Below are maximum gap near the Fermi level and maximum atomic spin moment of 9 point defects in crystals that contain aluminium. We calculated them with VASP at the HSE06 level. The crystal structures were relaxed beforehand with LDA.

```
crystal	crystal structure	defect	max. gap near the Fermi level (eV)	max. spin moment of an atom (μB)
AlSb	zinc blende	Al-on-Sb antisite, cell of 32 atoms	0.9	0.1
AlBN2	–	Si-doped, sheet, cell of 32 atoms	2.5	0.1
GaAl3N4	P3m1	Al vacancy (site 3 of 3), cell of 31 atoms	1.7	0.5
Al2O3	R-3c	Zn-doped, cell of 40 atoms	7.1	0.1
AlB3As2P2	R3m	Al-on-As antisite (3-fold site), cell of 32 atoms	0.6	0.0
ScAl5N6	R3	N vacancy (site 2 of 4), cell of 23 atoms	1.5	0.3
Al2AsP	P-4m2	P vacancy, cell of 63 atoms	1.7	0.0
Al2CdTe4	I-4	Sb-doped, cell of 35 atoms	0.9	0.2
Al5InN6	P3m1	5.56% C	1.2	0.3
```

The maximum gap near the Fermi level ranges from 0.6 eV for the Al-on-As antisite in AlB3As2P2 to 7.1 eV for Zn-doped Al2O3. The maximum atomic spin moment does not follow the maximum gap near the Fermi level in any obvious way.